Results for crystals that contain germanium: elastic constant C33, longitudinal speed of sound and elastic constant C11

Values of elastic constant C33, longitudinal speed of sound and elastic constant C11 were calculated for 16 crystals that contain germanium using MACE-MPA-0 in MACE and are tabulated here.

| crystal | structure | C33 (GPa) | longitudinal speed of sound (km/s) | C11 (GPa) |
|---|---|---|---|---|
| Ge7Sn2Pb3 | P3m1 | 58.56 | 3.076 | 65.9 |
| Ge3Pb2C | P3m1 | 72.97 | 2.807 | 66.8 |
| BaIrGe | P4/nmm | 27.62 | 2.547 | 87.0 |
| Ge3Sn2C | P3m1 | 121.80 | 4.023 | 88.6 |
| RbAlGeO4 | P6_3 | 168.02 | 5.383 | 90.1 |
| Ti2InGe | P6_3/mmc | 148.44 | 4.683 | 105.1 |
| CuGe3TeSe3 | P4/mmm | 144.91 | 4.128 | 135.2 |
| HfTaGe2 | P4/mmm | 302.96 | 4.207 | 198.2 |
| Ni6SiGeSn | P-6 | 142.68 | 4.816 | 201.3 |
| VSiGe | P4mm | 304.83 | 6.689 | 227.3 |
| Hf3Co3Si2Ge | P-6 | 269.31 | 5.444 | 284.6 |
| CoMoGe | P-62m | 282.43 | 5.723 | 288.8 |
| YNbSiGeO8 | I-4m2 | 383.43 | 7.823 | 332.9 |
| NbGeO4 | R-3m | 243.20 | 7.153 | 334.1 |
| SiGeO4 | I-4m2 | 246.16 | 8.307 | 355.3 |
| SiGeSn2O8 | I-4 | 196.81 | 6.431 | 358.8 |

The elastic constant C11 ranges from 65.9 GPa for Ge7Sn2Pb3 to 358.8 GPa for SiGeSn2O8. Crystals with a higher longitudinal speed of sound tend to have a higher elastic constant C11 as well, though not without exception.

One exception is RbAlGeO4 compared with HfTaGe2. Its longitudinal speed of sound of 5.383 km/s exceeds the 4.207 km/s of HfTaGe2, while its elastic constant C11 of 90.1 GPa is lower than the 198.2 GPa of HfTaGe2. For RbAlGeO4 and Hf3Co3Si2Ge, the longitudinal speed of sound hardly differs (5.383 km/s against 5.444 km/s), whereas the elastic constant C11 differs markedly (90.1 GPa against 284.6 GPa). Averaged over the 6 crystals that contain silicon, the elastic constant C11 is 293.4 GPa. For the rest of the table the mean is 146.0 GPa.